The table below lists 8 films that contain zinc together with their ionisation energy and minimum direct gap, all of which were calculated with PBE+D3(BJ) in GPAW. It should be kept in mind that the geometries come from a prior relaxation with PBE.

| crystal | crystal structure | film | ionisation energy (eV) | minimum direct gap (eV) |
|---|---|---|---|---|
| LiZnP(110) | half-Heusler | 10.2 Å | 4.1 | 1.317 |
| LiZnSb(10-10) | P6_3mc | 15.5 Å | 4.2 | 0.637 |
| Zn4TeS3(10-10) | – | 13 Å, Te at the surface | 4.5 | 0.758 |
| ZnTe(110) | zinc blende | 8.7 Å | 5.2 | 1.747 |
| ZnBeTeS(11-20) | R3m | 5.9 Å | 5.4 | 1.892 |
| ZnCdTe2(11-20) | P3m1 | 6.8 Å | 5.5 | 1.874 |
| ZnSiN2(100) | Pna2_1 | 7.9 Å | 5.6 | 2.008 |
| ZnCdO2(11-20) | P3m1 | 3.4 Å | 5.9 | 1.563 |

A general trend links the two properties, in that a larger minimum direct gap usually comes with a higher ionisation energy. Compare ZnBeTeS(11-20) with ZnCdO2(11-20): ZnBeTeS(11-20) has the larger minimum direct gap, 1.892 eV against 1.563 eV, while its ionisation energy of 5.4 eV is lower than the 5.9 eV of ZnCdO2(11-20). The two ends of the table in minimum direct gap are ZnSiN2(100), with 2.008 eV, and LiZnSb(10-10), with 0.637 eV, the former having the largest minimum direct gap and the latter the smallest minimum direct gap.